Films that contain oxygen: computed electron affinity, band gap and ionisation energy

We look at 6 films that contain oxygen in this table. The electron affinity, band gap and ionisation energy were calculated with optB86b-vdW, using VASP 6.6.1. The geometry of each crystal was relaxed earlier, using LDA.

| crystal | crystal structure | film | electron affinity (eV) | band gap (eV) | ionisation energy (eV) |
|---|---|---|---|---|---|
| ZrO2(010) | P2_1/c | 10.4 Å | 1.997 | 1.70 | 3.699 |
| Ag6SO2(111) | – | 8 Å, S at the surface | 4.453 | 1.03 | 5.479 |
| LiNbO3(11-20) | R3c | 7.6 Å | 4.596 | 2.66 | 7.252 |
| Ag2O(111) | – | 8 Å, O at the surface | 4.586 | 0.63 | 5.221 |
| Ag6SeO2(111) | – | 8 Å, Se at the surface | 4.384 | 0.98 | 5.363 |
| MgGaInO4(11-20) | R3m | 8.3 Å | 4.175 | 1.94 | 6.119 |

Compare the band gap with the ionisation energy. On the whole, a larger band gap comes with a higher ionisation energy. Take ZrO2(010) and Ag6SeO2(111). The band gap of ZrO2(010) is larger, 1.70 eV against 0.98 eV. But its ionisation energy is lower, 3.699 eV against 5.363 eV. The mean band gap is 0.88 eV for the 3 crystals that contain silver. It is 2.10 eV for all the others.